Calculated Poisson's ratio, shear modulus and longitudinal speed of sound of crystals of space group Amm2

For 8 crystals of space group Amm2, the Poisson's ratio, shear modulus and longitudinal speed of sound were calculated with PET-OMat-S using UPET, and the results are collected in the table below.

```json
[
  {"crystal": "La2AuPt", "Poisson's ratio": 0.387, "shear modulus (GPa)": 18, "longitudinal speed of sound (km/s)": 3.091},
  {"crystal": "GaCu4Ag2Sn", "Poisson's ratio": 0.366, "shear modulus (GPa)": 29, "longitudinal speed of sound (km/s)": 3.881},
  {"crystal": "ZnCdCu4Pb2Te8", "Poisson's ratio": 0.355, "shear modulus (GPa)": 14, "longitudinal speed of sound (km/s)": 3.107},
  {"crystal": "Al2Co3Cu3", "Poisson's ratio": 0.337, "shear modulus (GPa)": 55, "longitudinal speed of sound (km/s)": 5.500},
  {"crystal": "MnFe2Co3P3", "Poisson's ratio": 0.288, "shear modulus (GPa)": 98, "longitudinal speed of sound (km/s)": 6.731},
  {"crystal": "Sc2Zr4GaTe2", "Poisson's ratio": 0.282, "shear modulus (GPa)": 49, "longitudinal speed of sound (km/s)": 4.953},
  {"crystal": "Ti3VW2N6", "Poisson's ratio": 0.274, "shear modulus (GPa)": 159, "longitudinal speed of sound (km/s)": 7.411},
  {"crystal": "Ga3InSb2As2", "Poisson's ratio": 0.254, "shear modulus (GPa)": 28, "longitudinal speed of sound (km/s)": 4.024}
]
```

Crystals with a higher shear modulus generally have a higher longitudinal speed of sound as well, although the trend is not without exceptions. Compare La2AuPt with ZnCdCu4Pb2Te8: the former has the higher shear modulus, at 18 GPa against 14 GPa, but its longitudinal speed of sound of 3.091 km/s is lower than the 3.107 km/s of ZnCdCu4Pb2Te8. The longitudinal speed of sound ranges from 3.091 km/s for La2AuPt to 7.411 km/s for Ti3VW2N6.